For this table we calculated the maximum gap near the Fermi level and maximum atomic spin moment of 16 point defects in crystals that contain oxygen, using PBEsol as implemented in the unnamed plane-wave code.

```
crystal    crystal structure                                               defect  max. gap near the Fermi level (eV)  max. spin moment of an atom (μB)
ZnNi3O4                 R-3m  O vacancy (next to 4 Ni and 2 Zn), cell of 31 atoms                                 0.5                              1.31
KAgO                  I4/mmm                           Co-doped, cell of 36 atoms                                 0.7                              1.60
K2TaSbO6               Fm-3m            close pair of N dopants, cell of 40 atoms                                 1.2                              0.62
Ba2SnO4               I4/mmm                            P-doped, cell of 35 atoms                                 1.4                              0.40
Ta2O5                   C2/c                                             12.5% Ir                                 1.5                              0.80
Mg4ZnO5                 C2/m                           Cu-doped, cell of 50 atoms                                 1.9                              0.59
SrTiO3      cubic perovskite                                               25% Gd                                 2.2                              6.54
TiO2                    Pnma                           Er-doped, cell of 24 atoms                                 2.4                              3.07
Cs3NbO8                I-42m          Cs vacancy (12-fold site), cell of 47 atoms                                 2.8                              0.07
MgSc2GeO6             P2_1/c                            N-doped, cell of 40 atoms                                 3.0                              0.55
Mg7ZnO8                 Cmmm           Mg vacancy (site 3 of 4), cell of 63 atoms                                 3.6                              0.19
La2O3                   Ia-3           La vacancy (site 2 of 2), cell of 39 atoms                                 3.6                              0.17
Mg2HfGeO6                 R3                           Ga-doped, cell of 40 atoms                                 3.9                              0.08
BeO                 wurtzite              far pair of P dopants, cell of 32 atoms                                 4.0                              0.15
ZrHfSi2O8              I-4m2                            B-doped, cell of 48 atoms                                 4.4                              0.14
KClO3                 P2_1/m                           Se-doped, cell of 40 atoms                                 4.5                              0.19
```

The maximum gap near the Fermi level mostly runs against the maximum atomic spin moment: when the maximum atomic spin moment is larger, the maximum gap near the Fermi level is usually smaller. An example that goes the other way: the maximum atomic spin moment of Se-doped KClO3 (0.19 μB) is larger than that of the Cs vacancy in Cs3NbO8 (0.07 μB), and still Se-doped KClO3 has a larger maximum gap near the Fermi level, 4.5 eV compared with 2.8 eV. Of all entries, the O vacancy in ZnNi3O4 has the smallest maximum gap near the Fermi level and Se-doped KClO3 the largest, at 0.5 eV and 4.5 eV respectively.